**Table of maximum zone-centre phonon frequency without LO shift, lattice parameter a and density for crystals with the Heusler structure**

We calculated the maximum zone-centre phonon frequency without LO shift, lattice parameter a and density of 15 crystals with the Heusler structure with PET-OMAD-S in UPET. The results are collected in the table. Only the chemical formula is needed for the mean atomic mass, so it is not a result of the calculations.

```
crystal  max. phonon at Γ, no LO shift (cm⁻¹)  a (Å)  density (g/cm³)  mean atomic mass (u)
ScInCu2                                 233.8   6.32              7.6                 71.72
LiZrPt2                                 375.6   6.33             12.8                122.08
Ta2ZnMo                                 208.1   6.36             13.5                130.81
LiCo2Ge                                 503.5   5.52              7.8                 49.36
LiAl2Pt                                 417.9   6.04              7.7                 64.00
TiFe2Sn                                 264.7   5.96              8.7                 69.57
Mg2AgAu                                 254.2   6.53              8.4                 88.36
MgZnCu2                                 289.2   5.99              6.7                 54.19
Sc2ZnPt                                 244.6   6.53              8.3                 87.59
LiZnPd2                                 398.4   5.95              9.0                 71.29
MgZnCd2                                 205.4   6.72              6.9                 78.63
SrCdHg2                                 126.7   7.36             10.0                150.30
RuWSi2                                  319.4   5.95             10.7                 85.27
Li2MgPb                                 306.8   6.74              5.3                 61.35
Ti2PtMo                                 249.9   6.22             10.7                 96.69
```

The maximum zone-centre phonon frequency without LO shift ranges from 126.7 cm⁻¹ for SrCdHg2 to 503.5 cm⁻¹ for LiCo2Ge. As a tendency, the maximum zone-centre phonon frequency without LO shift is lower for the crystals with a larger lattice parameter a.

Li2MgPb and ScInCu2 run against this tendency. The lattice parameter a is 6.74 Å for Li2MgPb and 6.32 Å for ScInCu2, but the maximum zone-centre phonon frequency without LO shift of Li2MgPb, 306.8 cm⁻¹, is higher than that of ScInCu2, 233.8 cm⁻¹. TiFe2Sn and LiZrPt2 form another exception. Although LiZrPt2 has the larger lattice parameter a of the two, at 6.33 Å compared with 5.96 Å, its maximum zone-centre phonon frequency without LO shift of 375.6 cm⁻¹ is higher than the 264.7 cm⁻¹ of TiFe2Sn. A similar lattice parameter a does not imply a similar maximum zone-centre phonon frequency without LO shift: LiZrPt2 and Ta2ZnMo have 6.33 Å and 6.36 Å in the first, but 375.6 cm⁻¹ and 208.1 cm⁻¹ in the second. The 5 crystals that contain lithium have a mean maximum zone-centre phonon frequency without LO shift of 400.4 cm⁻¹. For the others, the mean is 239.6 cm⁻¹.